# Computed maximum gap near the Fermi level, maximum atomic spin moment and change in volume per atom of point defects in crystals that contain oxygen

For 11 point defects in crystals that contain oxygen, the maximum gap near the Fermi level, maximum atomic spin moment and change in volume per atom were calculated with PBE, using VASP 6.6.1, and are given in the following table.

```
crystal	crystal structure	defect	max. gap near the Fermi level (eV)	max. spin moment of an atom (μB)	change in volume (%)
SnSiO4	C222_1	Sb-doped, cell of 24 atoms	1.382	0.213	1.23
CoCO3	R-3c	12.5% Cu	0.798	2.656	0.03
GaInO3	Cm	8.33% N	0.813	0.331	1.96
Mg2As2O7	C2/m	14.3% P	1.778	0.415	21.03
Zn3Ga2O6	R3m	5.56% N	0.878	0.352	0.33
Li2HfWO6	R3	Sc-doped, cell of 40 atoms	2.946	0.113	0.30
RbClO3	R3m	14.3% Sr	4.572	0.085	-3.47
LiO	P6_3/mmc	F-doped, cell of 32 atoms	2.093	0.250	2.24
YAlO3	R-3c	Zn-doped, cell of 40 atoms	5.028	0.112	2.13
Y2O3	P-3m1	11.1% N	2.837	0.505	0.87
ZnSnO3	R-3	25% Cu	0.483	0.621	-0.32
```

Crystals with a larger maximum gap near the Fermi level tend to have a smaller maximum atomic spin moment. A counterexample is provided by Y2O3 with 11.1% N and Sb-doped SnSiO4. The maximum gap near the Fermi level is 2.837 eV for Y2O3 with 11.1% N and 1.382 eV for Sb-doped SnSiO4, so that of Y2O3 with 11.1% N is larger. The maximum atomic spin moment is 0.505 μB for Y2O3 with 11.1% N and 0.213 μB for Sb-doped SnSiO4, so that of Y2O3 with 11.1% N is larger. Although the maximum gap near the Fermi level of CoCO3 with 12.5% Cu (0.798 eV) is close to that of GaInO3 with 8.33% N (0.813 eV), their maximum atomic spin moment differs markedly: 2.656 μB against 0.331 μB. With respect to the maximum atomic spin moment, the extremes are CoCO3 with 12.5% Cu at 2.656 μB and RbClO3 with 14.3% Sr at 0.085 μB.